Below, 9 crystals of two elements are listed together with their Poisson's ratio, elastic constant C44 and transverse speed of sound. All values were computed in UPET with PET-OMat-S.

\begin{tabular}{lrrr}
\hline
crystal & Poisson's ratio & C44 (GPa) & transverse speed of sound (km/s) \\
\hline
ZrH2 (I4/mmm) & 0.414 & 23 & 2.06 \\
NbGa12 (Im-3) & 0.381 & 18 & 1.57 \\
PtSn (NiAs type) & 0.355 & 51 & 1.76 \\
NiHg2 (P4/mmm) & 0.318 & 28 & 1.54 \\
ScBi (rock salt) & 0.301 & 16 & 1.84 \\
SnC3 (P-4m2) & 0.288 & 122 & 3.99 \\
Al3Co (R-3m) & 0.287 & 51 & 3.56 \\
TiO2 (rutile) & 0.276 & 116 & 5.17 \\
SiGe (zinc blende) & 0.205 & 65 & 3.74 \\
\hline
\end{tabular}

A higher Poisson's ratio is, for most entries, accompanied by a lower transverse speed of sound. Compared with NiHg2, ZrH2 combines a higher Poisson's ratio (0.414 versus 0.318) with a higher transverse speed of sound (2.06 km/s versus 1.54 km/s), contrary to the tendency stated above. Among these crystals, ZrH2 has the highest Poisson's ratio (0.414) and SiGe the lowest Poisson's ratio (0.205).